This table gives calculated volume per atom, formation energy and maximum atomic spin moment for 13 crystals that contain tungsten. The calculations used PBE and were run in VASP 6.6.1. Mean atomic masses were taken from the formulas rather than calculated. As a rule, PBE overestimates volumes slightly and so underestimates densities slightly.

```json
[
  {"crystal": "CrWO4", "structure": "Immm", "volume per atom (Å³)": 10.7, "formation energy (eV/atom)": -2.05, "max. spin moment of an atom (μB)": 2.67, "mean atomic mass (u)": 50.0},
  {"crystal": "Co2WTeO8", "structure": "P2", "volume per atom (Å³)": 11.2, "formation energy (eV/atom)": -1.28, "max. spin moment of an atom (μB)": 2.59, "mean atomic mass (u)": 46.4},
  {"crystal": "Mn11W6B5", "structure": "C2/m", "volume per atom (Å³)": 11.2, "formation energy (eV/atom)": -0.19, "max. spin moment of an atom (μB)": 2.09, "mean atomic mass (u)": 80.1},
  {"crystal": "Ca2NiWO6", "structure": "I4/m", "volume per atom (Å³)": 11.8, "formation energy (eV/atom)": -2.30, "max. spin moment of an atom (μB)": 1.57, "mean atomic mass (u)": 41.9},
  {"crystal": "Ta3CoW2Mo3", "structure": "R3", "volume per atom (Å³)": 16.2, "formation energy (eV/atom)": 0.01, "max. spin moment of an atom (μB)": 1.28, "mean atomic mass (u)": 139.7},
  {"crystal": "Co4WMo3", "structure": "P-6m2", "volume per atom (Å³)": 13.3, "formation energy (eV/atom)": 0.21, "max. spin moment of an atom (μB)": 0.55, "mean atomic mass (u)": 88.4},
  {"crystal": "TiAl4W", "structure": "F222", "volume per atom (Å³)": 16.0, "formation energy (eV/atom)": -0.12, "max. spin moment of an atom (μB)": 0.50, "mean atomic mass (u)": 56.6},
  {"crystal": "RuWCN", "structure": "Pmm2", "volume per atom (Å³)": 10.2, "formation energy (eV/atom)": 0.27, "max. spin moment of an atom (μB)": 0.33, "mean atomic mass (u)": 77.7},
  {"crystal": "Co6W6C", "structure": "Fd-3m", "volume per atom (Å³)": 12.4, "formation energy (eV/atom)": -0.07, "max. spin moment of an atom (μB)": 0.27, "mean atomic mass (u)": 113.0},
  {"crystal": "NiAuW", "structure": "P6_3/mmc", "volume per atom (Å³)": 14.5, "formation energy (eV/atom)": 0.14, "max. spin moment of an atom (μB)": 0.00, "mean atomic mass (u)": 146.5},
  {"crystal": "CoWMo2B3", "structure": "Cmcm", "volume per atom (Å³)": 10.3, "formation energy (eV/atom)": -0.49, "max. spin moment of an atom (μB)": 0.00, "mean atomic mass (u)": 66.7},
  {"crystal": "Ni4RuW10", "structure": "P4_2/mnm", "volume per atom (Å³)": 14.5, "formation energy (eV/atom)": 0.05, "max. spin moment of an atom (μB)": 0.00, "mean atomic mass (u)": 144.9},
  {"crystal": "Cr2W3Si3", "structure": "Cmcm", "volume per atom (Å³)": 13.7, "formation energy (eV/atom)": -0.01, "max. spin moment of an atom (μB)": 0.00, "mean atomic mass (u)": 92.5}
]
```

The highest formation energy belongs to RuWCN (0.27 eV/atom), the lowest formation energy to Ca2NiWO6 (-2.30 eV/atom). Ordering the crystals by rising mean atomic mass puts them roughly in order of rising formation energy too. Compare Ta3CoW2Mo3 and RuWCN. The mean atomic mass is 139.7 u for Ta3CoW2Mo3 and 77.7 u for RuWCN, so Ta3CoW2Mo3 has the higher mean atomic mass. Still, its formation energy of 0.01 eV/atom is lower than the 0.27 eV/atom of RuWCN. Crystals that contain oxygen (3 of them) average -1.88 eV/atom in formation energy, against -0.02 eV/atom for the remainder.